Using SIESTA 5.4.2 with PBEsol, the density of states near the Fermi level, work function and mean nearest-neighbour distance were calculated for 6 films with (111) faces, and the results are collected below.

```
crystal     crystal structure                     film  DOS within 0.2 eV of the Fermi level (states/eV per atom)  work function (eV)  mean nearest-neighbour distance (Å)
PdRu2(111)                  –  13 Å, Pd at the surface                                                      1.208                 5.0                               2.6073
Nb(111)                   bcc                   12.3 Å                                                      1.115                 3.4                               2.7104
Ni(111)                   fcc                   10.0 Å                                                      1.728                 4.9                               2.4266
In2Pt(111)       antifluorite                    3.7 Å                                                      0.696                 3.8                               2.7454
Ru(111)                     –  13 Å, Ru at the surface                                                      1.231                 4.9                               2.6145
Sn(111)                   fcc                    5.6 Å                                                      0.393                 4.0                               3.2285
```

Work function and mean nearest-neighbour distance broadly run against each other in this set, with a larger work function usually matched by a smaller mean nearest-neighbour distance. The tendency does not hold for Sn(111) compared with Nb(111). Although the work function of Sn(111) is larger, 4.0 eV as opposed to 3.4 eV, its mean nearest-neighbour distance of 3.2285 Å is larger than the 2.7104 Å of Nb(111). Among the crystals listed, PdRu2(111) has the largest work function (5.0 eV) and Nb(111) the smallest (3.4 eV).